**Films with (11-20) faces: electron affinity, band gap and ionisation energy**

The following 11 films with (11-20) faces were calculated with PBEsol in SIESTA, and the table reports their electron affinity, band gap and ionisation energy. All calculations start from structures relaxed with LDA.

| crystal | crystal structure | film | electron affinity (eV) | band gap (eV) | ionisation energy (eV) |
|---|---|---|---|---|---|
| In4As3N(11-20) | R3m | 8.1 Å | 4.258 | 0.72 | 4.980 |
| CdPbTe2(11-20) | R-3m | 8.7 Å | 4.188 | 0.47 | 4.661 |
| SiGe2C(11-20) | R3m | 3.5 Å | 4.049 | 0.72 | 4.771 |
| In3AsP2(11-20) | P3m1 | 8.3 Å | 3.827 | 1.24 | 5.068 |
| CdHgTeSe(11-20) | P3m1 | 6.6 Å | 3.767 | 1.64 | 5.410 |
| GaP(11-20) | wurtzite | 7.6 Å | 3.757 | 1.71 | 5.469 |
| GaAuTe2(11-20) | P3m1 | 4.4 Å | 3.743 | 1.48 | 5.218 |
| Zn5TeSe4(11-20) | R3m | 4.0 Å | 2.850 | 2.93 | 5.782 |
| Y2ScInN4(11-20) | R-3m | 6.7 Å | 2.250 | 1.06 | 3.312 |
| Y2Ga5In3N10(11-20) | – | 8 Å, Y at the surface | 2.101 | 1.38 | 3.477 |
| BaCa2Sb2(11-20) | P-3m1 | 5.1 Å | 1.555 | 1.74 | 3.298 |

Among the crystals listed, Zn5TeSe4(11-20) has the largest band gap, at 2.93 eV, while CdPbTe2(11-20) has the smallest, at 0.47 eV. There is a general tendency for the electron affinity to decrease as the band gap increases, with some departures from it. One departure concerns CdHgTeSe(11-20) and Y2ScInN4(11-20). The band gap is 1.64 eV for CdHgTeSe(11-20) and 1.06 eV for Y2ScInN4(11-20), while the electron affinity is 3.767 eV and 2.250 eV respectively, so the electron affinity of CdHgTeSe(11-20) is larger despite the larger band gap.